Results for crystals of space group R3m: band gap and lattice parameter a

Computed values of the band gap and lattice parameter a are given for 9 crystals of space group R3m. We used RPBE+D3 within GPAW 26.7.0.

\begin{tabular}{lrr}
\hline
crystal & band gap (eV) & a (Å) \\
\hline
InTe & 0.256 & 4.3719 \\
Bi2Te2Se & 0.536 & 4.3533 \\
Sb2Te2S & 0.578 & 4.1909 \\
SnPbAsP & 0.590 & 4.1650 \\
GaTlTeSe & 0.201 & 4.1574 \\
InSe & 0.302 & 4.0854 \\
GaInP2 & 0.694 & 4.0471 \\
GaSe & 0.770 & 3.8276 \\
SiSnC2 & 0.975 & 3.3442 \\
\hline
\end{tabular}

At 4.3719 Å, InTe shows the largest lattice parameter a of the set. SiSnC2 shows the smallest, with 3.3442 Å. We observe an inverse trend between the band gap and the lattice parameter a. Exceptions may occur. Bi2Te2Se and GaTlTeSe run against this trend. Bi2Te2Se has the larger band gap (0.536 eV against 0.201 eV). Yet its lattice parameter a is larger (4.3533 Å against 4.1574 Å). The mean lattice parameter a is 4.2684 Å over the 4 crystals that contain tellurium. It is 3.8939 Å over the remaining crystals.